Below are calculated defect formation energy and density of states near the Fermi level for 14 hafnium vacancies. The values come from PBEsol calculations run in VASP.

```
crystal      crystal structure                                              defect  defect formation energy (eV)  DOS within 0.4 eV of the Fermi level (states/eV per atom)
Hf3Al4C6                  R-3m          Hf vacancy (site 1 of 2), cell of 51 atoms                         9.086                                                      0.242
ZrHf5N6                   P2/m          Hf vacancy (site 1 of 3), cell of 23 atoms                         2.854                                                      0.249
MgZrHf2                   Pmm2          Hf vacancy (site 3 of 4), cell of 23 atoms                         2.522                                                      1.096
ZrHf3N4                   Pmmm          Hf vacancy (site 1 of 2), cell of 31 atoms                         2.788                                                      0.286
Hf2InC                P6_3/mmc                        Hf vacancy, cell of 31 atoms                         5.551                                                      0.441
ZrHf2TiN4                  R3m          Hf vacancy (site 1 of 2), cell of 31 atoms                         2.977                                                      0.297
Hf3InN4                  Pm-3m                        Hf vacancy, cell of 31 atoms                         2.219                                                      0.191
HfTaTe2S2                    –                 Hf vacancy, sheet, cell of 35 atoms                         3.608                                                      0.426
Hf2Ti4C3N3                  Cm  Hf vacancy (next to 2 C and 4 N), cell of 35 atoms                         5.481                                                      0.240
Hf2TiCN2                 P-3m1                        Hf vacancy, cell of 23 atoms                         5.934                                                      0.282
Hf3Ru3BiAs2                 P3                        Hf vacancy, cell of 26 atoms                         1.034                                                      0.432
Zr2Hf2TiN5                C2/m                        Hf vacancy, cell of 29 atoms                         3.008                                                      0.274
HfTaC2                  P4/mmm                        Hf vacancy, cell of 31 atoms                         7.070                                                      0.250
HfAlNi                   P-62m                        Hf vacancy, cell of 26 atoms                         3.360                                                      0.563
```

Of all entries, the density of states near the Fermi level is highest for the Hf vacancy in MgZrHf2, at 1.096 states/eV per atom, and lowest for the Hf vacancy in Hf3InN4, at 0.191 states/eV per atom. In this set, knowing the density of states near the Fermi level gives no useful indication of the defect formation energy. With almost equal densities of states near the Fermi level, 0.242 states/eV per atom and 0.240 states/eV per atom, the Hf vacancy in Hf3Al4C6 and the Hf vacancy in Hf2Ti4C3N3 still differ clearly in defect formation energy: 9.086 eV against 5.481 eV.

Charge state: neutral. Reservoir for exchanged atoms: the pure elements.